Work function, surface energy, mean nearest-neighbour distance and density of states near the Fermi level, films with (11-20) faces

10 films with (11-20) faces. Columns: work function, surface energy, mean nearest-neighbour distance and density of states near the Fermi level. Values calculated with LDA, run in SIESTA.

```
crystal          crystal structure   film  work function (eV)  surface energy (J/m²)  mean nearest-neighbour distance (Å)  DOS within 0.2 eV of the Fermi level (states/eV per atom)
BeGeAs2(11-20)                 R3m  5.7 Å                 5.5                    1.0                               2.2656                                                      0.256
ZnSiSb2(11-20)                P3m1  6.5 Å                 4.9                    0.5                               2.5467                                                      0.459
CaSiGe(11-20)                  R3m  5.8 Å                 3.6                    1.1                               2.6014                                                      0.744
CdSnAs2(11-20)                R-3m  6.0 Å                 4.6                    0.9                               2.6834                                                      0.780
Cd2NF(11-20)                  R-3m  3.5 Å                 4.6                    1.3                               2.1944                                                      0.359
Bi(11-20)                     R-3m  4.5 Å                 4.1                    0.4                               3.0271                                                      0.322
LiIr(11-20)                WC type  7.9 Å                 3.5                    2.6                               2.5319                                                      0.777
GaInBiSb(11-20)                R3m  6.8 Å                 4.5                    0.5                               2.7272                                                      0.109
NiPd(11-20)                   R-3m  6.6 Å                 4.7                    2.5                               2.4517                                                      1.609
NbVC(11-20)                   P3m1  4.5 Å                 3.4                    3.6                               2.0051                                                      0.888
```

Of all entries, NiPd(11-20) has the highest density of states near the Fermi level and GaInBiSb(11-20) the lowest (1.609 states/eV per atom and 0.109 states/eV per atom). Where the density of states near the Fermi level is higher, the surface energy is mostly higher too. CdSnAs2(11-20) vs Cd2NF(11-20): the density of states near the Fermi level of CdSnAs2(11-20) is higher (0.780 states/eV per atom vs 0.359 states/eV per atom), its surface energy lower (0.9 J/m² vs 1.3 J/m²). Contrary to the trend. ZnSiSb2(11-20) against BeGeAs2(11-20) is a further case. The density of states near the Fermi level of ZnSiSb2(11-20) is higher (0.459 states/eV per atom against 0.256 states/eV per atom), while its surface energy, at 0.5 J/m², is lower than the 1.0 J/m² found for BeGeAs2(11-20). Pair CdSnAs2(11-20)/LiIr(11-20). Density of states near the Fermi level: 0.780 states/eV per atom/0.777 states/eV per atom, nearly equal. Surface energy: 0.9 J/m²/2.6 J/m², clearly apart.